The density and mean nearest-neighbour distance shown here for 13 crystals of space group Fm-3m that contain fluorine were not measured but calculated, with PBEsol as implemented in VASP. Values of the mean atomic mass were taken from the chemical formula and did not come from the calculations.

| crystal | density (g/cm³) | mean atomic mass (u) | mean nearest-neighbour distance (Å) |
|---|---|---|---|
| NaNF6 | 2.172 | 19 | 1.65 |
| ZrFeF6 | 3.273 | 33 | 2.02 |
| KSbF6 | 2.464 | 34 | 2.00 |
| YF3 | 5.835 | 36 | 2.38 |
| Na2LiTlF6 | 4.457 | 37 | 2.17 |
| ZrNbF6 | 3.510 | 37 | 2.07 |
| Rb2NiF6 | 3.859 | 38 | 2.05 |
| CaPbF6 | 3.741 | 45 | 2.10 |
| KCr2TlF6 | 5.379 | 46 | 2.24 |
| Cs2CrF6 | 4.106 | 48 | 2.13 |
| K2TlAgF6 | 4.665 | 50 | 2.39 |
| K2AuWF6 | 3.988 | 57 | 2.34 |
| Cs2AuAsF6 | 5.889 | 65 | 2.32 |

Of the crystals in the table, K2TlAgF6 had the largest mean nearest-neighbour distance, at 2.39 Å, and NaNF6 the smallest, at 1.65 Å. In most cases, a higher density was accompanied by a larger mean nearest-neighbour distance.

A comparison of Cs2AuAsF6 and K2TlAgF6 gave a contrary result: Cs2AuAsF6 had a higher density (5.889 g/cm³, against 4.665 g/cm³ for K2TlAgF6), but its mean nearest-neighbour distance was smaller (2.32 Å, against 2.39 Å). A further exception was Na2LiTlF6, which had a higher density than K2AuWF6 (4.457 g/cm³ against 3.988 g/cm³), yet its mean nearest-neighbour distance of 2.17 Å was smaller than that of K2AuWF6, at 2.34 Å.